### Point defects in crystals that contain silicon: distance to the site's neighbours and maximum gap near the Fermi level

The table lists the distance to the site's neighbours and maximum gap near the Fermi level of 8 point defects in crystals that contain silicon, calculated with PBE in Quantum ESPRESSO.

```
crystal   crystal structure                      defect  mean distance to neighbours (Å)  max. gap near the Fermi level (eV)
RuSi                  P2_13                    12.5% Re                            2.723                                 0.2
Si5Ge                  Imm2  Ga-doped, cell of 30 atoms                            2.428                                 0.6
Si3GeO8                Pmmm                    6.25% Cl                            2.172                                 2.4
SiSn3O8                 R-3   N-doped, cell of 24 atoms                            2.053                                 1.0
SiC             zinc blende                     6.25% N                            1.918                                 1.2
SiGe3O8                P2/m                    16.7% Al                            1.903                                 2.4
Si3Ge3N8                 Pm   O-doped, cell of 28 atoms                            1.882                                 2.1
SiO2                 C222_1                      25% Ga                            1.836                                 4.7
```

Of all entries, RuSi with 12.5% Re has the largest distance to the site's neighbours, at 2.723 Å, and SiO2 with 25% Ga the smallest, at 1.836 Å. Crystals with a larger distance to the site's neighbours mostly have a smaller maximum gap near the Fermi level. Si3GeO8 with 6.25% Cl goes against this: its distance to the site's neighbours is larger than that of SiC with 6.25% N (2.172 Å against 1.918 Å), yet its maximum gap near the Fermi level is larger (2.4 eV against 1.2 eV).